# Computed density, band gap and volume per atom of crystals of space group P2_1/m that contain sulfur

Listed below are 12 crystals of space group P2_1/m that contain sulfur together with their density, band gap and volume per atom. The values come from PBE+D3(BJ) calculations performed in the unnamed code. The mean atomic mass requires no calculation beyond the chemical formula of each crystal.

\begin{tabular}{lrrrr}
\hline
crystal & density (g/cm³) & band gap (eV) & volume per atom (Å³) & mean atomic mass (u) \\
\hline
SiGeSe2S2 & 4.4 & 0.0 & 20.2 & 54 \\
GeSnSe2S2 & 5.1 & 0.4 & 22.4 & 69 \\
As2SeSCl2 & 4.0 & 1.3 & 22.9 & 55 \\
VSnSeS3 & 4.7 & 0.0 & 20.4 & 57 \\
BiSbS3 & 5.7 & 0.5 & 24.8 & 85 \\
SnTeS & 5.8 & 0.0 & 26.5 & 93 \\
Sn2SeS3 & 4.9 & 0.8 & 23.4 & 69 \\
TiS3 & 3.4 & 0.2 & 17.8 & 36 \\
TaSeS & 7.9 & 0.0 & 20.4 & 97 \\
As2SeSBr2 & 4.8 & 1.2 & 24.5 & 70 \\
PtTeS & 9.4 & 0.0 & 20.9 & 118 \\
Sn2TeS3 & 5.1 & 0.0 & 25.0 & 77 \\
\hline
\end{tabular}

The densities range from 3.4 g/cm³ for TiS3 to 9.4 g/cm³ for PtTeS. The mean atomic masses and densities broadly follow each other: where the mean atomic mass is higher, the density is mostly higher too. A case that does not fit is the comparison of As2SeSBr2 (mean atomic mass 70 u, density 4.8 g/cm³) with GeSnSe2S2 (mean atomic mass 69 u, density 5.1 g/cm³), where the higher mean atomic mass is accompanied by a lower density. Although the atoms of As2SeSBr2 are heavier, As2SeSBr2 is the less dense of the two because they take up more room, with a volume per atom of 24.5 Å³ against 22.4 Å³ for GeSnSe2S2. Density is the mean atomic mass divided by the volume per atom, so the larger volume accounts for the difference. Splitting the table by whether the crystals contain tellurium gives mean densities of 6.8 g/cm³ for those 3 and 5.0 g/cm³ for the rest.